Films with (10-11) faces: surface energy and mean nearest-neighbour distance

For 10 films with (10-11) faces, surface energy and mean nearest-neighbour distance were calculated with PET-OMat-S using UPET. The results are tabulated below.

```
crystal          crystal structure    film  surface energy (J/m²)  mean nearest-neighbour distance (Å)
K3P(10-11)                P6_3/mmc   8.9 Å                    0.2                                3.325
NaIn2(10-11)                P6/mmm  13.8 Å                    0.3                                3.136
Li3In2(10-11)                 R-3m   3.9 Å                    0.7                                2.900
Sn4As3(10-11)                 R-3m  10.7 Å                    0.4                                2.763
Pt3Te4(10-11)                 R-3m  10.4 Å                    0.6                                2.625
Ru(10-11)                      hcp   6.1 Å                    2.9                                2.575
FeCu4(10-11)                  R-3m   8.8 Å                    1.8                                2.482
NbCo6Ge6(10-11)             P6/mmm  11.2 Å                    1.4                                2.422
HfB2(10-11)                 P6/mmm   6.4 Å                    2.7                                1.989
B6P(10-11)                    R-3m   9.5 Å                    3.2                                1.756
```

Where the surface energy is higher, the mean nearest-neighbour distance is mostly smaller. Against this tendency, Ru(10-11) has a higher surface energy than NbCo6Ge6(10-11) (2.9 J/m² against 1.4 J/m²) and still a larger mean nearest-neighbour distance (2.575 Å against 2.422 Å). The highest surface energy is found for B6P(10-11) and the lowest surface energy for K3P(10-11), at 3.2 J/m² and 0.2 J/m².